# Maximum zone-centre phonon frequency without LO shift, longitudinal speed of sound, volume per atom and shear modulus across crystals that contain lanthanum

The table below lists the maximum zone-centre phonon frequency without LO shift, longitudinal speed of sound, volume per atom and shear modulus of 11 crystals that contain lanthanum, all calculated with PET-OMAD-S in UPET 0.3.1.

```json
[
  {"crystal": "La2Be3P4", "structure": "P-6m2", "max. phonon at Γ, no LO shift (cm⁻¹)": 703, "longitudinal speed of sound (km/s)": 5.3, "volume per atom (Å³)": 21.7, "shear modulus (GPa)": 31},
  {"crystal": "LaAlGe", "structure": "I4_1md", "max. phonon at Γ, no LO shift (cm⁻¹)": 344, "longitudinal speed of sound (km/s)": 4.7, "volume per atom (Å³)": 22.9, "shear modulus (GPa)": 41},
  {"crystal": "Ca2LaPC", "structure": "P4mm", "max. phonon at Γ, no LO shift (cm⁻¹)": 483, "longitudinal speed of sound (km/s)": 4.5, "volume per atom (Å³)": 24.5, "shear modulus (GPa)": 20},
  {"crystal": "BaLaSi4", "structure": "P2/m", "max. phonon at Γ, no LO shift (cm⁻¹)": 422, "longitudinal speed of sound (km/s)": 4.5, "volume per atom (Å³)": 22.4, "shear modulus (GPa)": 22},
  {"crystal": "La2Pd3Pt3", "structure": "P-4m2", "max. phonon at Γ, no LO shift (cm⁻¹)": 201, "longitudinal speed of sound (km/s)": 4.3, "volume per atom (Å³)": 17.7, "shear modulus (GPa)": 91},
  {"crystal": "LaGa2", "structure": "P6/mmm", "max. phonon at Γ, no LO shift (cm⁻¹)": 239, "longitudinal speed of sound (km/s)": 4.2, "volume per atom (Å³)": 23.0, "shear modulus (GPa)": 40},
  {"crystal": "LiLaGeP2", "structure": "Pmmm", "max. phonon at Γ, no LO shift (cm⁻¹)": 350, "longitudinal speed of sound (km/s)": 4.2, "volume per atom (Å³)": 18.7, "shear modulus (GPa)": 19},
  {"crystal": "La2S3", "structure": "P-3m1", "max. phonon at Γ, no LO shift (cm⁻¹)": 234, "longitudinal speed of sound (km/s)": 4.0, "volume per atom (Å³)": 26.1, "shear modulus (GPa)": 17},
  {"crystal": "La2SiGe", "structure": "Amm2", "max. phonon at Γ, no LO shift (cm⁻¹)": 237, "longitudinal speed of sound (km/s)": 4.0, "volume per atom (Å³)": 25.7, "shear modulus (GPa)": 22},
  {"crystal": "LaZnGaPt", "structure": "R3m", "max. phonon at Γ, no LO shift (cm⁻¹)": 197, "longitudinal speed of sound (km/s)": 3.5, "volume per atom (Å³)": 20.7, "shear modulus (GPa)": 20},
  {"crystal": "La2Bi", "structure": "I4/mmm", "max. phonon at Γ, no LO shift (cm⁻¹)": 142, "longitudinal speed of sound (km/s)": 2.7, "volume per atom (Å³)": 33.1, "shear modulus (GPa)": 10}
]
```

There is a rough trend. A higher longitudinal speed of sound usually comes with a higher maximum zone-centre phonon frequency without LO shift. This does not hold for La2Pd3Pt3 and La2SiGe, though: the longitudinal speed of sound of La2Pd3Pt3 is higher (4.3 km/s compared with 4.0 km/s), yet its maximum zone-centre phonon frequency without LO shift is lower than that of La2SiGe (201 cm⁻¹ compared with 237 cm⁻¹). Mean longitudinal speed of sound: 4.7 km/s for the 3 crystals that contain phosphorus, 4.0 km/s for all others.